Below, 6 crystals that contain zinc are listed together with their lattice thermal conductivity at 300 K, maximum zone-centre phonon frequency without LO shift and shear modulus. All values were computed in UPET with PET-OMat-S.

| crystal | lattice thermal conductivity at 300 K (W/(m K)) | max. phonon at Γ, no LO shift (cm⁻¹) | shear modulus (GPa) |
|---|---|---|---|
| Mg2ZnCdTe4 (P3m1) | 4 | 269.52 | 13.9 |
| Zn2HgTe3 (I-4m2) | 2 | 174.85 | 18.4 |
| Mg3ZnSe4 (P-43m) | 13 | 298.22 | 18.6 |
| ZnSe (zinc blende) | 16 | 194.74 | 27.7 |
| Zn5TeSeS3 (R3m) | 7 | 315.67 | 28.0 |
| MgZnCd2O4 (Amm2) | 17 | 493.02 | 31.4 |

MgZnCd2O4 and Mg2ZnCdTe4 mark the two ends of the shear modulus range, at 31.4 GPa and 13.9 GPa respectively. Lattice thermal conductivity at 300 K and shear modulus are positively correlated in this set: crystals whose lattice thermal conductivity at 300 K is higher mostly have a higher shear modulus.

One exception concerns Mg2ZnCdTe4 and Zn2HgTe3. The lattice thermal conductivity at 300 K is higher for Mg2ZnCdTe4 (4 W/(m K)) than for Zn2HgTe3 (2 W/(m K)), whereas the shear modulus is lower for Mg2ZnCdTe4 (13.9 GPa) than for Zn2HgTe3 (18.4 GPa). The 3 crystals that contain tellurium have a mean shear modulus of 20.1 GPa, compared with 25.9 GPa for the others.